**Crystals of space group P31m: calculated Poisson's ratio and bulk modulus**

The table below gives Poisson's ratio and bulk modulus for 12 crystals of space group P31m. All values were obtained from MACE-MPA-0 calculations carried out in MACE.

```
crystal         Poisson's ratio  bulk modulus (GPa)
Mg2Zn3CdO6                0.360                 112
Sc3Al3Ga5BN12             0.342                 156
In6As5N                   0.322                  58
Zn6Te5O                   0.316                  50
Mg3Si2GeP3N3              0.315                  98
Al3Ga2InAs6               0.307                  68
Al3Ga2InP6                0.291                  86
Al2Ga3InSb6               0.288                  49
Zn2Be3CdTe3Se3            0.288                  58
Al5InN6                   0.263                 176
Si9Ge2Sn                  0.262                  82
Al3Ga2InN6                0.257                 168
```

The highest Poisson's ratio in the table belongs to Mg2Zn3CdO6 (0.360), and the lowest to Al3Ga2InN6 (0.257). Sorting the crystals by Poisson's ratio does not bring any clear order into their bulk moduli. The Poisson's ratio hardly distinguishes Al5InN6 from Si9Ge2Sn, with 0.263 and 0.262. Their bulk moduli, however, are 176 GPa and 82 GPa.